We calculated the transverse speed of sound and formation energy of 6 crystals of space group P4mm with PBE, using Quantum ESPRESSO, and collected the results in this table. Unlike the other columns, the mean atomic mass is simply worked out from each formula.

| crystal | transverse speed of sound (km/s) | mean atomic mass (u) | formation energy (eV/atom) |
|---|---|---|---|
| TiSnPb2O6 | 1.99 | 67.7 | −1.8373 |
| CsRbClF | 1.34 | 68.2 | −2.2953 |
| Ti2SnPbO6 | 2.45 | 51.8 | −2.2959 |
| PbTiO3 | 2.31 | 60.6 | −2.3079 |
| Ba2TiPbO6 | 3.05 | 62.6 | −2.3776 |
| SrTi2PbO6 | 2.64 | 48.7 | −2.7137 |

The transverse speed of sound ranges from 1.34 km/s for CsRbClF up to 3.05 km/s for Ba2TiPbO6. There is a general tendency here: the formation energy is mostly lower where the transverse speed of sound is higher. Compare TiSnPb2O6 with CsRbClF. Although the transverse speed of sound of TiSnPb2O6 is higher (1.99 km/s against 1.34 km/s), its formation energy is higher, at −1.8373 eV/atom against −2.2953 eV/atom.